# Minimum direct gap and density of crystals that contain gallium

The numbers below are calculated, not measured. They give minimum direct gap and density for 11 crystals that contain gallium, from r2SCAN runs in VASP 6.6.1. I didn't calculate the mean atomic mass. It's taken from the formula of each crystal.

```
crystal	minimum direct gap (eV)	density (g/cm³)	mean atomic mass (u)
Ga3In2N5 (R3m)	0.5	6.5	50.9
Mg2VGaP4 (I-4)	0.7	2.8	36.6
AlGaIn2N4 (P3m1)	0.8	6.0	47.8
SrGa2P2 (P6_3/mmc)	0.8	4.3	57.8
Ga4Sb2AsP (I-4)	0.9	5.2	78.5
Al3GaIn4N8 (P3m1)	0.9	5.7	45.1
GaInO3 (I4/mcm)	1.0	7.1	46.5
GaB2Sb2As (Imm2)	1.4	5.8	68.3
AlGaCdTe4 (I-4)	2.1	5.2	102.8
YAlGa2N4 (C2/m)	2.4	5.9	38.9
Sc2GaN3 (P3m1)	2.8	4.2	33.6
```

The largest minimum direct gap in the table belongs to Sc2GaN3 (2.8 eV). The smallest belongs to Ga3In2N5 (0.5 eV). I looked for a relation between mean atomic mass and minimum direct gap. In this table there isn't a clear one. Group the crystals by whether they contain indium. The 4 that do have a mean minimum direct gap of 0.8 eV. The others come to 1.6 eV.